### Calculated formation energy and lattice parameter a for crystals of space group R3m that contain carbon

The table below lists formation energy and lattice parameter a for 8 crystals of space group R3m that contain carbon, calculated with PET-OMAD-S in UPET 0.3.1. The calculations do not establish that all listed crystals can be made. Some exist only on paper.

```
crystal     formation energy (eV/atom)   a (Å)
GePb2C2                           0.88  3.4307
SiSn2C                            0.52  3.8375
Si2Ge3Sn2C                        0.26  3.8940
HfTaCN                           -1.27  3.1592
ZrTaSiC                          -0.67  3.1721
Ta3Nb2C5                         -0.09  3.6588
ZrTaCN                           -1.27  3.1736
TiTaCN                           -1.27  3.0597
```

Crystals with a higher formation energy mostly have a larger lattice parameter a as well. GePb2C2 and Si2Ge3Sn2C run against this tendency. GePb2C2 has the higher formation energy, 0.88 eV/atom against 0.26 eV/atom, yet its lattice parameter a is smaller: 3.4307 Å against 3.8940 Å. Mean lattice parameter a is 3.2447 Å for the 5 crystals that contain tantalum and 3.7207 Å for the rest. Replacing one element by the next heavier one in its group shifts lattice parameter a without a steady trend: TiTaCN 3.0597 Å, ZrTaCN 3.1736 Å, HfTaCN 3.1592 Å. Values of lattice parameter a range from 3.0597 Å for TiTaCN to 3.8940 Å for Si2Ge3Sn2C.